This table contains 13 crystals of space group P4/nmm that contain oxygen with their formation energy and lattice parameter a, calculated with rVV10 in the unnamed code.

```
crystal    formation energy (eV/atom)  a (Å)
AgPbBrO                         −0.81   4.03
CuSnO2                          −0.98   3.86
ZnHgSn2O4                       −1.03   3.92
ZnCuSn2O4                       −1.14   3.89
CdSnO2                          −1.16   4.09
ZnGeO2                          −1.18   3.83
GePbO2                          −1.18   3.86
ZnGeSn2O4                       −1.30   3.86
ZnSnO2                          −1.31   3.92
GeSnO2                          −1.31   3.78
BiBrO                           −1.38   3.98
SnO                             −1.44   3.89
MgZnSn2O4                       −1.64   3.92
```

In this table, formation energy does not follow lattice parameter a in any clear way.